VASP calculations with r2SCAN give the density, mean nearest-neighbour distance and formation energy of the 14 crystals of space group P4/mcc listed here.

| crystal | density (g/cm³) | mean nearest-neighbour distance (Å) | formation energy (eV/atom) |
|---|---|---|---|
| CoW4P | 16.4 | 2.4835 | −0.06 |
| TaTe4 | 7.6 | 2.8920 | −0.28 |
| NbTe4 | 6.6 | 2.9000 | −0.36 |
| Nb4CoP | 8.2 | 2.5533 | −0.46 |
| Ta4CoP | 14.6 | 2.5379 | −0.47 |
| TaSe4 | 7.2 | 2.5760 | −0.55 |
| TaI4 | 5.0 | 2.9430 | −0.55 |
| Hf4CoP | 12.6 | 2.6693 | −0.62 |
| TaS4 | 5.5 | 2.2479 | −0.63 |
| TaO4 | 7.7 | 1.6246 | −1.22 |
| TaCl4 | 3.6 | 2.5366 | −1.43 |
| Sr2MgWO6 | 6.3 | 2.0688 | −2.94 |
| Sr2ZrSnO6 | 5.9 | 2.1757 | −3.08 |
| Sr2HfSnO6 | 7.0 | 2.1707 | −3.14 |

Among these crystals, TaI4 shows the largest mean nearest-neighbour distance and TaO4 the smallest, with 2.9430 Å and 1.6246 Å. Crystals with a higher formation energy mostly have a larger mean nearest-neighbour distance as well. The trend does not hold for CoW4P and TaI4: with a higher formation energy (−0.06 eV/atom against −0.55 eV/atom), CoW4P has a smaller mean nearest-neighbour distance (2.4835 Å against 2.9430 Å).

These calculations leave open whether all crystals can be made, and some are known only on paper.